Below are maximum atomic spin moments for 13 crystals of space group P-6m2. They come from calculations with r2SCAN, carried out in the unnamed code. Structural relaxation was done beforehand with PBEsol. The mean atomic mass needs no calculation, since it follows from the formula of each crystal.

```
crystal      mean atomic mass (u)  max. spin moment of an atom (μB)
Y2MnCrO6                     38.1                              3.19
FeCo3                        58.2                              2.74
Mn2CoRhGe2                   69.5                              3.50
TiPd6Si3Ge3                  76.0                              0.83
Mn2CoIrGe2                   84.4                              3.51
GaRu6Sn                      99.4                              0.75
Gd2GaAu2P                   134.9                              7.12
Eu6ZnIn                     136.5                              7.16
Gd2GaAu2As                  142.2                              7.10
Eu6InCd                     142.4                              7.16
Gd2GaAu2Sb                  150.0                              7.12
Nd2GaAu2Bi                  160.2                              3.39
Gd2GaAu2Bi                  164.5                              7.22
```

Crystals with a larger maximum atomic spin moment tend to have a higher mean atomic mass as well, though not in every case. For Gd2GaAu2P and Nd2GaAu2Bi the order is different: Gd2GaAu2P has the larger maximum atomic spin moment (7.12 μB versus 3.39 μB), while its mean atomic mass (134.9 u) is lower than that of Nd2GaAu2Bi (160.2 u).

Comparing Y2MnCrO6 with GaRu6Sn gives one more exception. The mean atomic mass of Y2MnCrO6 is lower than that of GaRu6Sn (38.1 u and 99.4 u), even though Y2MnCrO6 has the larger maximum atomic spin moment (3.19 μB and 0.75 μB). Down the group the maximum atomic spin moment neither rises nor falls all the way: Gd2GaAu2P 7.12 μB, Gd2GaAu2As 7.10 μB, Gd2GaAu2Sb 7.12 μB, Gd2GaAu2Bi 7.22 μB.